Calculated formation energy, band gap and effective electron mass for crystals that contain strontium

The values in the table are computed ones: the formation energy, band gap and effective electron mass of 13 crystals that contain strontium, from r2SCAN runs in the unnamed plane-wave code. The mean atomic mass is included for reference and is simply worked out from the formula of each crystal.

\begin{tabular}{lrrrr}
\hline
crystal & formation energy (eV/atom) & band gap (eV) & electron mass (mₑ) & mean atomic mass (u) \\
\hline
Sr2NbBiO6 (Amm2) & -2.569 & 3.656 & 0.8 & 57.31 \\
BaSrIn2O5 (Cc) & -2.341 & 1.487 & 0.3 & 59.40 \\
SrAgBiSe3 (P2\_1/m) & -0.981 & 1.158 & 0.3 & 106.90 \\
SrMgO2 (Pnma) & -2.872 & 4.383 & 0.4 & 35.98 \\
BaSrHfSnO6 (Pmmm) & -3.058 & 4.263 & 0.4 & 61.81 \\
Ba2Sr2P2O (I4/mmm) & -1.805 & 0.932 & 0.3 & 75.41 \\
Sr2HfPbO6 (P4/mmm) & -2.717 & 1.134 & 0.2 & 65.69 \\
SrGeF6 (Fm-3m) & -3.299 & 7.292 & 0.6 & 34.28 \\
SrNb6O16 (Amm2) & -2.968 & 2.200 & 0.6 & 39.18 \\
BaSrTiPbO6 (Pmm2) & -2.644 & 1.731 & 0.5 & 57.60 \\
Ba3SrZr2Sn2O12 (I4mm) & -3.031 & 3.112 & 0.3 & 55.57 \\
SrCaTi2O6 (Fm-3m) & -3.419 & 2.292 & 0.6 & 31.94 \\
SrO (rock salt) & -2.980 & 3.799 & 0.5 & 51.81 \\
\hline
\end{tabular}

Crystals with a higher mean atomic mass tend to have a smaller band gap, though this is not a strict rule. An example that breaks the trend is BaSrHfSnO6, which has a higher mean atomic mass than SrNb6O16 (61.81 u and 39.18 u) but a band gap that is larger (4.263 eV and 2.200 eV). The band gap spans the range from 0.932 eV for Ba2Sr2P2O to 7.292 eV for SrGeF6.